Outward shift of the neighbours and maximum shift of a host atom calculated for point defects in crystals that contain arsenic

Using VASP with PBE, we computed the outward shift of the neighbours and maximum shift of a host atom of 16 point defects in crystals that contain arsenic, and the table reports the results.

```
crystal      crystal structure                                                       defect  mean outward shift of neighbours (Å)  max. shift of a host atom (Å)
ScGaInAs3                 P3m1                                 Sc vacancy, cell of 23 atoms                                 0.202                           1.27
MnPdAs                   P-62m  Pd-on-As antisite (next to 6 Mn and 3 Pd), cell of 27 atoms                                −0.015                           0.87
Ga5Sb2As3                   Cm                   As vacancy (site 1 of 3), cell of 29 atoms                                −0.205                           0.80
Ga6Sb3As2P                  Pm                   Sb vacancy (site 2 of 3), cell of 23 atoms                                −0.122                           0.64
BiSbAs2O10                 P-1                    O vacancy (site 3 of 5), cell of 27 atoms                                 0.120                           0.34
AlGa2AsP2                 P3m1   As-on-Ga antisite (next to 3 As and 1 P), cell of 24 atoms                                 0.141                           0.27
AlInSbAs                   R3m                          In-on-As antisite, cell of 28 atoms                                 0.129                           0.26
In6SbAs4P                   Pm            In-on-As antisite (site 1 of 4), cell of 24 atoms                                 0.130                           0.18
Al8As5P3                    Cm            As-on-Al antisite (site 1 of 8), cell of 32 atoms                                 0.137                           0.17
FeSbAs                  Pmn2_1                                 Fe vacancy, cell of 23 atoms                                −0.023                           0.14
GaIn3Sb2As2                R3m  As-on-In antisite (next to 3 As and 1 Sb), cell of 32 atoms                                −0.041                           0.11
FeAs2                     Pnnm                                 Fe vacancy, cell of 23 atoms                                −0.037                           0.10
AlIn2As2P                   Cm   P-on-As antisite (next to 2 Al and 2 In), cell of 36 atoms                                −0.066                           0.07
Ga5As4P                    R3m             P-on-Ga antisite (site 5 of 5), cell of 30 atoms                                 0.036                           0.06
GaInAsP                     Cm   As-on-In antisite (next to 3 As and 1 P), cell of 24 atoms                                −0.018                           0.06
AlGa4In3As8                 Pm            Al-on-Ga antisite (site 4 of 4), cell of 32 atoms                                −0.009                           0.01
```

The largest outward shift of the neighbours in the table belongs to the Sc vacancy in ScGaInAs3 (0.202 Å), and the smallest to the As vacancy in Ga5Sb2As3 (−0.205 Å). Within this table, the outward shift of the neighbours and the maximum shift of a host atom show no clear relation.